The Young's modulus, mean nearest-neighbour distance and maximum zone-centre phonon frequency without LO shift of crystals that contain phosphorus

This section turns to 11 crystals that contain phosphorus, whose Young's modulus, mean nearest-neighbour distance and maximum zone-centre phonon frequency without LO shift were computed with PET-MAD-S 1.6+D3(BJ) as implemented in UPET and are listed in the table that follows. Unlike the other columns, the mean atomic mass is not calculated but simply follows from the formula of each crystal.

```
crystal      structure  Young's modulus (GPa)  mean nearest-neighbour distance (Å)  mean atomic mass (u)  max. phonon at Γ, no LO shift (cm⁻¹)
SnPI                Cm                  32.87                                2.696                    92                                   325
InP        zinc blende                  77.42                                2.544                    73                                   297
GaInAsP           Pmm2                  91.31                                2.445                    73                                   325
Al3SbAsP          Imm2                  93.34                                2.460                    51                                   408
Al3SbAsP            Cm                  93.40                                2.433                    51                                   414
Al4SbAs2P           Cm                  94.90                                2.433                    51                                   413
Al5As3P2          Imm2                 108.58                                2.392                    42                                   445
AlB2PN2             Cm                 117.61                                1.580                    18                                  1404
AlGa4P5            R3m                 123.88                                2.348                    46                                   464
GaRu2P            P2_1                 201.45                                2.313                    76                                   454
RuAsP           Pmn2_1                 292.18                                2.338                    69                                   439
```

Of all the crystals listed, RuAsP shows the highest Young's modulus (292.18 GPa), while the lowest Young's modulus belongs to SnPI (32.87 GPa). As a rough tendency, rather than a strict rule, the Young's modulus is lower for those crystals whose mean nearest-neighbour distance is larger. An exception can be seen in RuAsP compared with AlB2PN2, since RuAsP has a larger mean nearest-neighbour distance (2.338 Å as opposed to 1.580 Å) but a higher Young's modulus (292.18 GPa as opposed to 117.61 GPa). AlGa4P5 and RuAsP have nearly the same mean nearest-neighbour distance, 2.348 Å and 2.338 Å, yet their values of Young's modulus differ clearly, at 123.88 GPa and 292.18 GPa.

Calculations like these leave open whether all of the crystals can be produced, and a number of them have so far existed only on paper.